The table lists the minimum direct gap and lattice parameter a of 7 crystals with the cubic perovskite structure that contain iodine, calculated with PBE in VASP.

```
crystal	minimum direct gap (eV)	a (Å)
CsGeI3	0.656	6.018
CsBaI3	3.675	6.787
LiPbI3	1.418	6.345
CsSnI3	0.502	6.304
CsPbI3	1.492	6.408
TlPbI3	1.425	6.346
CsSrI3	3.847	6.478
```

The minimum direct gap ranges from 0.502 eV for CsSnI3 to 3.847 eV for CsSrI3. The table shows a tendency for the lattice parameter a to rise with the minimum direct gap.

Contrary to this tendency, the lattice parameter a of CsGeI3 (6.018 Å) is smaller than that of CsSnI3 (6.304 Å), even though the minimum direct gap of CsGeI3 (0.656 eV) is larger than that of CsSnI3 (0.502 eV). The minimum direct gap neither rises nor falls throughout the series CsGeI3 0.656 eV, CsSnI3 0.502 eV, CsPbI3 1.492 eV, where a single element moves down its group.